## Computed entropy at 298 K and band gap of crystals that contain zinc

Below are the entropy at 298 K and band gap of 6 crystals that contain zinc. All values come from PBEsol calculations run in Quantum ESPRESSO.

```json
[
  {"crystal": "ZnAu", "structure": "CsCl type", "entropy at 298 K (J/(K·mol of atoms))": 46.84, "band gap (eV)": 0.0},
  {"crystal": "ZnHgTeSe", "structure": "Pmm2", "entropy at 298 K (J/(K·mol of atoms))": 45.46, "band gap (eV)": 0.0},
  {"crystal": "Zn2AgAu", "structure": "Heusler", "entropy at 298 K (J/(K·mol of atoms))": 44.07, "band gap (eV)": 0.0},
  {"crystal": "ZnS", "structure": "zinc blende", "entropy at 298 K (J/(K·mol of atoms))": 29.30, "band gap (eV)": 2.1},
  {"crystal": "K2MgZnF6", "structure": "Fm-3m", "entropy at 298 K (J/(K·mol of atoms))": 27.27, "band gap (eV)": 5.6},
  {"crystal": "MgZnF4", "structure": "I4_1md", "entropy at 298 K (J/(K·mol of atoms))": 22.19, "band gap (eV)": 4.6}
]
```

As a rule, the entropy at 298 K falls as the band gap rises, although individual crystals deviate. Compare K2MgZnF6 and MgZnF4: the band gap is 5.6 eV for K2MgZnF6 and 4.6 eV for MgZnF4, so K2MgZnF6 has the larger band gap. Its entropy at 298 K is nevertheless higher, at 27.27 J/(K·mol of atoms) against 22.19 J/(K·mol of atoms). PBEsol usually gives band gaps that are smaller than measured values.